Using PET-OMat-S+D3(BJ) as implemented in UPET 0.3.1, the elastic constant C12, elastic constant C33, shear modulus and formation energy of 10 crystals that contain sulfur were calculated. The results are shown below.

| crystal | C12 (GPa) | C33 (GPa) | shear modulus (GPa) | formation energy (eV/atom) |
|---|---|---|---|---|
| ScInB2S6 (R-3) | 61 | 86 | 32 | −0.8629 |
| Mo4Te4Se3S (P3m1) | 48 | 67 | 33 | −0.4878 |
| WMo3Se2S6 (P-6m2) | 53 | 62 | 38 | −0.8912 |
| InSbTe2S (R3m) | 44 | 48 | 7 | −0.2284 |
| V2Sn2SeS7 (P3m1) | 29 | 42 | 23 | −0.6392 |
| Ge3SeS5 (P3m1) | 48 | 41 | 20 | −0.3172 |
| In8Te4Se3S (P3m1) | 20 | 39 | 13 | −0.3783 |
| VSnS4 (P3m1) | 31 | 39 | 20 | −0.6539 |
| GeSeS (P6_3mc) | 43 | 37 | 21 | −0.2375 |
| Al4TeSeS2 (P3m1) | 23 | 36 | 18 | −0.6383 |

Crystals with a higher elastic constant C12 mostly also have a higher elastic constant C33. For GeSeS (elastic constant C12 43 GPa, elastic constant C33 37 GPa) and V2Sn2SeS7 (elastic constant C12 29 GPa, elastic constant C33 42 GPa), the tendency fails: the higher elastic constant C12 belongs to GeSeS, yet its elastic constant C33 is lower.

Calculations of this kind do not show whether all of these crystals can be made, and some of them exist only on paper.